**Effective electron mass, formation energy and volume per atom for a set of crystals that contain thorium**

We calculated the effective electron mass, formation energy and volume per atom of 8 crystals that contain thorium with PBEsol, using VASP. The results are collected in the table.

| crystal | electron mass (mₑ) | formation energy (eV/atom) | volume per atom (Å³) |
|---|---|---|---|
| Th2ZrO6 (P-3m1) | 1.5 | -3.797 | 13.188 |
| ThZr2O6 (C2/m) | 1.5 | -3.639 | 14.471 |
| ThCs2F6 (P-62m) | 0.9 | -3.614 | 18.878 |
| ThTi2O6 (C2/c) | 2.8 | -3.437 | 11.982 |
| Th4Se3SO4 (I4mm) | 0.4 | -3.032 | 18.326 |
| Th2PIO2 (P4mm) | 0.3 | -2.609 | 21.004 |
| Th2TeN2 (I4/mmm) | 0.5 | -1.907 | 21.335 |
| ThPbBr6 (P-31c) | 1.0 | -1.542 | 35.971 |

On the whole, a higher formation energy goes together with a larger volume per atom in this table. One exception is ThTi2O6. Its formation energy is higher than that of ThZr2O6 (-3.437 eV/atom against -3.639 eV/atom), and still its volume per atom, at 11.982 Å³, is smaller than that of ThZr2O6, at 14.471 Å³. Of the crystals in the table, ThPbBr6 has the highest formation energy (-1.542 eV/atom) and Th2ZrO6 the lowest (-3.797 eV/atom).